### Crystals of space group R-3m: calculated volume per atom, maximum atomic spin moment and band gap

The table lists the volume per atom, maximum atomic spin moment and band gap of 6 crystals of space group R-3m. All values were calculated with r2SCAN in the unnamed code.

```json
[
  {"crystal": "KGdTe2", "volume per atom (Å³)": 36.334, "max. spin moment of an atom (μB)": 7.03, "band gap (eV)": 1.40},
  {"crystal": "GdSiO", "volume per atom (Å³)": 17.811, "max. spin moment of an atom (μB)": 6.84, "band gap (eV)": 0.73},
  {"crystal": "KDyTe2", "volume per atom (Å³)": 35.910, "max. spin moment of an atom (μB)": 4.79, "band gap (eV)": 0.00},
  {"crystal": "AmRbO2F2", "volume per atom (Å³)": 17.386, "max. spin moment of an atom (μB)": 3.53, "band gap (eV)": 0.32},
  {"crystal": "NdSiO", "volume per atom (Å³)": 18.842, "max. spin moment of an atom (μB)": 2.91, "band gap (eV)": 0.00},
  {"crystal": "CoAg", "volume per atom (Å³)": 14.363, "max. spin moment of an atom (μB)": 2.06, "band gap (eV)": 0.00}
]
```

In most cases, a larger band gap goes with a larger maximum atomic spin moment. The trend does not hold for AmRbO2F2 relative to KDyTe2. The band gap is larger for AmRbO2F2 (0.32 eV) than for KDyTe2 (0.00 eV). The maximum atomic spin moment of AmRbO2F2 (3.53 μB) is nonetheless smaller than that of KDyTe2 (4.79 μB).